Calculated formation energy, volume per atom and density of states near the Fermi level of crystals of three elements

We calculated the formation energy, volume per atom and density of states near the Fermi level for 16 crystals of three elements using WC in SIESTA, and the results are gathered in the table.

```
crystal                formation energy (eV/atom)  volume per atom (Å³)  DOS within 0.2 eV of the Fermi level (states/eV per atom)
LuAuSn (half-Heusler)                      -0.811                23.626                                                        0.1
NaAlSi (P4/nmm)                            -0.110                20.694                                                        0.2
CuAu2Sn (Heusler)                           0.003                17.336                                                        0.3
CaAl2C2 (P2/m)                              0.163                14.578                                                        0.3
AlSb2P3 (P-6m2)                             0.165                25.095                                                        0.3
TiPdSi2 (P2_1/m)                           -0.538                14.830                                                        0.3
Zr3TiN4 (P4/mmm)                           -2.124                11.393                                                        0.4
Cd3Te2Se (I4/mmm)                          -0.315                25.944                                                        0.4
BaNa6As (R-3m)                             -0.099                33.419                                                        0.5
AlNiCu (P3m1)                              -0.224                11.955                                                        0.5
Nb4GeC3 (P-43m)                             0.153                16.161                                                        0.5
ZrNi2Sn (P6_3/mmc)                         -0.512                15.581                                                        0.7
ZrAlNi2 (P6_3/mmc)                         -0.643                14.243                                                        0.7
Cu2SeS (P3m1)                              -0.058                18.683                                                        0.7
Rb2Cu3S4 (Fmmm)                            -0.541                23.185                                                        0.9
ScHfSi (P6_3/mmc)                          -0.562                18.126                                                        1.1
```

Of all entries, BaNa6As has the largest volume per atom (33.419 Å³) and Zr3TiN4 has the smallest volume per atom (11.393 Å³). If you sort the entries by formation energy, the volume per atom does not follow any clear pattern. The formation energy barely separates CaAl2C2 from AlSb2P3, 0.163 eV/atom against 0.165 eV/atom, while the volume per atom does: 14.578 Å³ for CaAl2C2 and 25.095 Å³ for AlSb2P3. For the 3 entries that contain zirconium, the volume per atom averages 13.739 Å³. For all other entries the average is 20.279 Å³.